Films that contain magnesium compared by minimum direct gap and electron affinity

The table lists the minimum direct gap and electron affinity of 9 films that contain magnesium, calculated with PBE+D3(BJ) in CP2K 2026.2. Before these calculations, the structures had been relaxed with a different method, PBEsol.

| crystal | crystal structure | film | minimum direct gap (eV) | electron affinity (eV) |
|---|---|---|---|---|
| MgZn5O6(100) | C2 | 14.5 Å | 1.3 | 4.78 |
| MgZn2CdO4(010) | Cm | 6.7 Å | 1.5 | 4.27 |
| MgZnO2(11-20) | R3m | 4.9 Å | 2.2 | 3.47 |
| Mg2Sn3O8(100) | C2/m | 4.9 Å | 2.7 | 3.32 |
| Mg3Zn2O5(001) | Immm | 15.0 Å | 1.4 | 2.91 |
| MgSiN2(110) | I-42d | 9.8 Å | 2.8 | 2.79 |
| MgO(110) | rock salt | 10.4 Å | 2.0 | 2.73 |
| Mg5Zn3Sn2O10(11-20) | – | 8 Å, Sn at the surface | 2.6 | 2.56 |
| Mg5ZnO6(010) | Cmmm | 12.7 Å | 3.6 | 1.76 |

- With some exceptions, the crystals with larger minimum direct gaps are those with smaller electron affinities.
- Compare Mg2Sn3O8(100) (minimum direct gap 2.7 eV, electron affinity 3.32 eV) with MgO(110) (minimum direct gap 2.0 eV, electron affinity 2.73 eV). The minimum direct gap is larger for Mg2Sn3O8(100), but the electron affinity is larger, contrary to the tendency.
- The minimum direct gap is largest for Mg5ZnO6(010) (3.6 eV) and smallest for MgZn5O6(100) (1.3 eV).